## Table of mean nearest-neighbour distances for crystals of space group P4mm

This entry records mean nearest-neighbour distances of 16 crystals of space group P4mm. The values were calculated with PBEsol, using VASP. Mean atomic masses were taken from the formulas and were not a result of the calculations.

```
crystal      mean atomic mass (u)  mean nearest-neighbour distance (Å)
CaSn3Pb2O9                     64                                 2.13
Ti2Mo2SiGe                     65                                 2.56
K2Cu2TeSe                      69                                 2.82
Mg2ZnHgO4                      47                                 2.06
TaNbRu2                       119                                 2.69
Nb3Mo3C4                       61                                 2.09
Al2NiCuRu2                     63                                 2.52
ZnSn2Pb3Se6                   117                                 2.79
Al2TlAsC                       69                                 2.26
Ni3Pt2RuSi6                    70                                 2.34
NaZr2BiO6                      51                                 2.10
In4Au3Sn                      146                                 2.99
TiVMnFe                        52                                 2.47
LaCeFe2Ge2                     89                                 2.57
TiCu2Mo                        68                                 2.59
Ni2Ru2SiGe                     70                                 2.35
```

A tendency showed between mean atomic mass and mean nearest-neighbour distance: the two mostly rose together. The comparison of Al2TlAsC with Al2NiCuRu2 ran the other way. With 69 u against 63 u, Al2TlAsC had the higher mean atomic mass, yet its mean nearest-neighbour distance of 2.26 Å was smaller than the 2.52 Å of Al2NiCuRu2.

The largest mean nearest-neighbour distance was found for In4Au3Sn, at 2.99 Å. The smallest mean nearest-neighbour distance was that of Mg2ZnHgO4, at 2.06 Å. The mean atomic mass was almost equal for CaSn3Pb2O9 and Ti2Mo2SiGe, at 64 u and 65 u, while the mean nearest-neighbour distance differed clearly, at 2.13 Å and 2.56 Å.